## Effective electron mass and mean nearest-neighbour distance of crystals that contain oxygen

The table lists effective electron mass and mean nearest-neighbour distance for 13 crystals that contain oxygen, calculated with r2SCAN in the unnamed plane-wave code.

```json
[
  {"crystal": "RbNbO3", "structure": "R3m", "electron mass (mₑ)": 1.21, "mean nearest-neighbour distance (Å)": 2.0667},
  {"crystal": "Ba2ZrTiO6", "structure": "Pmm2", "electron mass (mₑ)": 0.86, "mean nearest-neighbour distance (Å)": 2.1413},
  {"crystal": "In2Ge3O6", "structure": "I4/mmm", "electron mass (mₑ)": 0.72, "mean nearest-neighbour distance (Å)": 2.0080},
  {"crystal": "SrCaHf2O6", "structure": "Pmm2", "electron mass (mₑ)": 0.64, "mean nearest-neighbour distance (Å)": 2.1358},
  {"crystal": "LuScAs2O8", "structure": "I-4m2", "electron mass (mₑ)": 0.52, "mean nearest-neighbour distance (Å)": 1.7719},
  {"crystal": "SrHfO3", "structure": "P4/mbm", "electron mass (mₑ)": 0.51, "mean nearest-neighbour distance (Å)": 2.1858},
  {"crystal": "Al2GaAg3O6", "structure": "C2/m", "electron mass (mₑ)": 0.46, "mean nearest-neighbour distance (Å)": 1.9729},
  {"crystal": "Ba2TiSnO6", "structure": "Pmm2", "electron mass (mₑ)": 0.39, "mean nearest-neighbour distance (Å)": 2.1354},
  {"crystal": "MoTeO6", "structure": "P4cc", "electron mass (mₑ)": 0.39, "mean nearest-neighbour distance (Å)": 1.8493},
  {"crystal": "YAlGa2O6", "structure": "Cm", "electron mass (mₑ)": 0.35, "mean nearest-neighbour distance (Å)": 1.8892},
  {"crystal": "Zn3Al2SnO8", "structure": "Cm", "electron mass (mₑ)": 0.30, "mean nearest-neighbour distance (Å)": 1.9224},
  {"crystal": "SnO2", "structure": "I4_1/amd", "electron mass (mₑ)": 0.25, "mean nearest-neighbour distance (Å)": 2.0549},
  {"crystal": "Sr2ZrPbO6", "structure": "P4/mmm", "electron mass (mₑ)": 0.24, "mean nearest-neighbour distance (Å)": 2.2523}
]
```

Mean nearest-neighbour distance and effective electron mass show no clear relation in this table. Mean nearest-neighbour distance ranges from 1.7719 Å for LuScAs2O8 to 2.2523 Å for Sr2ZrPbO6. Similar mean nearest-neighbour distance, different effective electron mass: RbNbO3 (2.0667 Å, 1.21 mₑ) and SnO2 (2.0549 Å, 0.25 mₑ).